For 11 crystals of space group P-4m2, we report the minimum direct gaps as obtained from calculations with GLLB-SC, run in GPAW 26.7.0. The geometries come from an earlier relaxation with PBEsol and were kept as they were for the present calculations. No calculation is needed for the mean atomic mass, which is obtained from the composition given by the formula.

```
crystal,minimum direct gap (eV),mean atomic mass (u)
AlBAs2,1.145,47
MgCdTe2,2.700,98
Zr2SiGeO8,8.790,34
Cd2TeSe,1.219,108
Al4Sb3P,1.579,63
CdHgS2,1.107,94
Zr3HfO8,7.313,48
AlIn3As4,0.703,84
AlIn3Sb4,0.516,107
HfSnO4,4.199,60
TaAlO4,5.305,45
```

The minimum direct gap ranges from 0.516 eV for AlIn3Sb4 up to 8.790 eV for Zr2SiGeO8. The minimum direct gaps and mean atomic masses in the table broadly move in opposite directions, so that a crystal with a larger minimum direct gap usually has a lower mean atomic mass. One departure from this trend is MgCdTe2: its minimum direct gap of 2.700 eV is larger than that of AlBAs2 (1.145 eV), yet its mean atomic mass, 98 u, is higher than the 47 u of AlBAs2. The crystals Cd2TeSe and AlIn3As4 likewise depart from the tendency. Although Cd2TeSe has the larger minimum direct gap of the two, 1.219 eV against 0.703 eV for AlIn3As4, it shows the higher mean atomic mass, 108 u against 84 u.